### Effective electron masses for crystals that contain oxygen

Listed: 12 crystals that contain oxygen, with their effective electron masses from AM05 calculations in VASP. Structural relaxation was done separately, with r2SCAN. The mean atomic mass is not a calculated result. It follows from the formula.

| crystal | structure | mean atomic mass (u) | electron mass (mₑ) |
|---|---|---|---|
| MgZn3O4 | Cmc2_1 | 35.6 | 0.223 |
| Ba2ZrSnO6 | P4/mmm | 58.1 | 0.314 |
| KNaLi6Pb2O8 | P1 | 35.9 | 0.445 |
| ScAl2GaO6 | Pmma | 26.5 | 0.467 |
| Pb2TeO5 | C2/m | 77.7 | 0.588 |
| CaCdBi4O12 | Pm | 65.6 | 0.616 |
| Ti2N2O | Cmc2_1 | 27.9 | 0.931 |
| MgTiZnSnO6 | R3 | 35.2 | 0.968 |
| CaBi2O6 | Pmn2_1 | 61.6 | 1.005 |
| TiO2 | P3_121 | 26.6 | 1.154 |
| TiSiO4 | P2 | 23.3 | 1.744 |
| Sc2TaNbO8 | P2 | 41.0 | 1.953 |

The largest effective electron mass belongs to Sc2TaNbO8, at 1.953 mₑ. The smallest belongs to MgZn3O4, at 0.223 mₑ. Sorting by mean atomic mass gives no clear order in the effective electron mass.

Mean effective electron mass: 1.199 mₑ for the 4 crystals that contain titanium, 0.701 mₑ for the rest. The mean atomic mass of MgZn3O4, 35.6 u, is close to that of MgTiZnSnO6, 35.2 u. Their effective electron masses, 0.223 mₑ and 0.968 mₑ, are not.